Using VASP at the MS-PBEl level, I obtained the mean nearest-neighbour distance and Fermi velocity of 9 crystals that contain carbon, as listed below. The mean atomic mass is not a result of my calculations. It follows directly from the formula.

| crystal | structure | mean atomic mass (u) | mean nearest-neighbour distance (Å) | mean Fermi velocity (×10⁵ m/s) |
|---|---|---|---|---|
| Nb2GaC | R-3m | 67 | 2.3444 | 4.91 |
| TaC | rock salt | 96 | 2.2289 | 9.86 |
| HfTiCN | R3m | 63 | 2.2038 | 6.91 |
| TiMoCN | R3m | 42 | 2.1240 | 5.50 |
| Hf2GaC | R-3m | 110 | 2.4239 | 6.39 |
| Si3C | R3m | 24 | 2.0295 | 6.11 |
| ZrTiCN | R3m | 41 | 2.2165 | 6.87 |
| Ti2GaC | R-3m | 44 | 2.2913 | 4.60 |
| V2GaC | R-3m | 46 | 2.1908 | 3.10 |

Knowing the mean atomic mass of a crystal in this table tells me little about its Fermi velocity. Among these crystals, the Fermi velocity of TaC is highest, at 9.86 ×10⁵ m/s, while that of V2GaC is lowest, at 3.10 ×10⁵ m/s.